# Electron affinity, ionisation energy and surface energy relative to the bulk and H2 of films with (11-20) faces

This data set lists the electron affinity, ionisation energy and surface energy relative to the bulk and H2 of 12 films with (11-20) faces, all calculated with PBE in Quantum ESPRESSO 7.5.

| crystal | crystal structure | film | electron affinity (eV) | ionisation energy (eV) | surface energy against bulk and H2 (J/m²) |
|---|---|---|---|---|---|
| Ge(11-20) | P6_3/mmc | 16.2 Å, H-capped | 3.7 | 4.257 | 0.327 |
| SiSn(11-20) | P3m1 | 8.5 Å, H-capped | 3.7 | 4.562 | 0.085 |
| SiGeSn2(11-20) | P3m1 | 8.6 Å, H-capped | 3.7 | 4.575 | 0.129 |
| Si3GeSn2(11-20) | P3m1 | 6.3 Å, H-capped | 3.4 | 4.737 | 0.169 |
| Si2GeSn(11-20) | P3m1 | 8.2 Å, H-capped | 3.4 | 4.768 | 0.160 |
| SiGe(11-20) | R-3m | 5.9 Å, H-capped | 3.3 | 4.769 | 0.190 |
| Si3Ge(11-20) | P3m1 | 7.8 Å, H-capped | 3.2 | 4.858 | 0.152 |
| Ge3Sn(11-20) | P3m1 | 6.3 Å, H-capped | 3.3 | 4.967 | 0.319 |
| Si2Ge3Sn(11-20) | P3m1 | 4.1 Å, H-capped | 3.1 | 5.023 | 0.181 |
| SiGe3(11-20) | P3m1 | 6.0 Å, H-capped | 3.1 | 5.047 | 0.236 |
| Si2Ge(11-20) | P3m1 | 3.9 Å, H-capped | 2.9 | 5.079 | 0.143 |
| Si3Sn(11-20) | P3m1 | 6.1 Å, H-capped | 3.1 | 5.129 | 0.116 |

Of all crystals in the table, Ge(11-20) has the highest surface energy relative to the bulk and H2 (0.327 J/m²) and SiSn(11-20) the lowest (0.085 J/m²). The ionisation energy does not follow the surface energy relative to the bulk and H2 in any clear way here.